### Mean nearest-neighbour distance and band gap of crystals that contain lithium

This table gives mean nearest-neighbour distance and band gap for 10 crystals that contain lithium. They were computed in SIESTA 5.4.2 at the vdW-DF-C09 level.

| crystal | mean nearest-neighbour distance (Å) | band gap (eV) |
|---|---|---|
| LiInO2 (P6_3/mmc) | 1.9056 | 1.76 |
| LiNbO3 (R3c) | 1.9253 | 3.35 |
| LiTaO3 (R3c) | 1.9449 | 3.70 |
| NaLiNb2O6 (R3) | 1.9641 | 3.00 |
| LiNbO3 (R-3c) | 1.9797 | 2.43 |
| LiRhO2 (R-3m) | 2.0888 | 1.36 |
| SrLiN (P4_2/mmc) | 2.1798 | 0.25 |
| Li3Ga2 (R-3m) | 2.6641 | 0.00 |
| Li3In2 (R-3m) | 2.8522 | 0.00 |
| Li2Mg (I4/mmm) | 2.9334 | 0.00 |

Where the mean nearest-neighbour distance is larger, the band gap is mostly smaller. The tendency does not hold for LiTaO3 and LiInO2. Although the mean nearest-neighbour distance of LiTaO3, 1.9449 Å, is larger than that of LiInO2, 1.9056 Å, its band gap of 3.70 eV is larger than the 1.76 eV of LiInO2.